## Results for crystals of space group P3m1: basal-plane Drude plasma energy, density of states near the Fermi level, basal-plane product of resistivity and mean free path and volume per atom

This table holds calculated basal-plane Drude plasma energy, density of states near the Fermi level, basal-plane product of resistivity and mean free path and volume per atom for 7 crystals of space group P3m1. The method was PBEsol, run in GPAW.

| crystal | basal-plane Drude plasma energy (eV) | DOS within 0.2 eV of the Fermi level (states/eV per atom) | basal-plane product of resistivity and mean free path (×10⁻¹⁶ Ω m²) | volume per atom (Å³) |
|---|---|---|---|---|
| HfTaCN | 3.191 | 0.2 | 28.29 | 11.238 |
| TiTaMo | 4.513 | 1.1 | 9.54 | 16.309 |
| AlCuPt | 6.574 | 0.4 | 8.45 | 13.900 |
| InAgAuSb | 6.792 | 0.3 | 11.50 | 22.392 |
| AgIrRuMo | 6.817 | 0.8 | 6.16 | 14.741 |
| AlCu | 6.884 | 0.3 | 10.32 | 13.509 |
| InAuPdGe | 7.238 | 0.4 | 9.55 | 19.140 |

The basal-plane product of resistivity and mean free path tends to fall as the density of states near the Fermi level rises. It is mostly smaller where the density of states near the Fermi level is higher. TiTaMo is an exception. Its density of states near the Fermi level is higher than that of AlCuPt, 1.1 states/eV per atom against 0.4 states/eV per atom. Yet its basal-plane product of resistivity and mean free path is larger, 9.54 ×10⁻¹⁶ Ω m² against 8.45 ×10⁻¹⁶ Ω m². TiTaMo has the highest density of states near the Fermi level in the table, at 1.1 states/eV per atom. HfTaCN has the lowest, at 0.2 states/eV per atom.